### Table of maximum zone-centre phonon frequency without LO shift and degree of spin polarisation near the Fermi level, crystals of space group R-3m

Calculated maximum zone-centre phonon frequency without LO shift and degree of spin polarisation near the Fermi level for 8 crystals of space group R-3m follow. Method: PBEsol, program: unnamed code.

| crystal | max. phonon at Γ, no LO shift (cm⁻¹) | degree of spin polarisation (%) |
|---|---|---|
| CdCoO2 | 417.18 | 98.1 |
| CoCu3 | 277.70 | 50.6 |
| NaNiO2 | 519.83 | 99.7 |
| NiAuO2 | 569.88 | 62.4 |
| VPbO2 | 477.25 | 90.3 |
| CoNiS2 | 433.79 | 38.6 |
| LiNiO2 | 801.70 | 99.9 |
| Mn2Cd3Te5 | 165.67 | 9.6 |

Degree of spin polarisation near the Fermi level is highest for LiNiO2, at 99.9 %, and lowest for Mn2Cd3Te5, at 9.6 %. A higher degree of spin polarisation near the Fermi level generally goes with a higher maximum zone-centre phonon frequency without LO shift, though not in every case. The tendency does not hold for CdCoO2 and NiAuO2. Despite a higher degree of spin polarisation near the Fermi level (98.1 % against 62.4 %), CdCoO2 has a lower maximum zone-centre phonon frequency without LO shift, 417.18 cm⁻¹ against 569.88 cm⁻¹. The degree of spin polarisation near the Fermi level of NaNiO2 and LiNiO2 is almost equal, 99.7 % and 99.9 %. Their maximum zone-centre phonon frequency without LO shift differs clearly: 519.83 cm⁻¹ against 801.70 cm⁻¹.